## The band gap, ionisation energy and electron affinity of sheets that contain hafnium

The following table gives the band gap, ionisation energy and electron affinity of 11 sheets that contain hafnium. Every value in it was calculated with PBE in the unnamed plane-wave code.

| crystal | band gap (eV) | ionisation energy (eV) | electron affinity (eV) |
|---|---|---|---|
| HfTiSi2Te8 | 0.563 | 4.631 | 4.1 |
| HfTiGe2Te8 | 0.487 | 4.641 | 4.2 |
| HfTe2 | 0.000 | 4.795 | 4.7 |
| HfSe2 | 0.635 | 5.569 | 4.9 |
| Hf4PtSe2S8 | 0.971 | 5.913 | 4.9 |
| Hf4Se7S | 0.638 | 5.612 | 5.0 |
| HfS2 | 1.309 | 6.406 | 5.1 |
| Hf2SeS3 | 0.927 | 6.110 | 5.2 |
| Zr3HfS8 | 1.179 | 6.453 | 5.3 |
| HfSn3SeS7 | 0.694 | 6.532 | 5.8 |
| HfSn3Se2S6 | 0.695 | 6.559 | 5.9 |

If we sort the table by ionisation energy, HfTiSi2Te8 comes at one end with 4.631 eV and HfSn3Se2S6 at the other with 6.559 eV. If I compare two crystals from the table, the one with the higher ionisation energy more often than not has the larger electron affinity.

I would point to Hf4PtSe2S8 and Hf4Se7S as a case that goes against this. Although Hf4PtSe2S8 has the higher ionisation energy (5.913 eV, compared with 5.612 eV), its electron affinity (4.9 eV) is smaller than that of Hf4Se7S (5.0 eV). Among the 3 crystals that contain tellurium, the ionisation energy averages 4.689 eV. Among the others it averages 6.144 eV.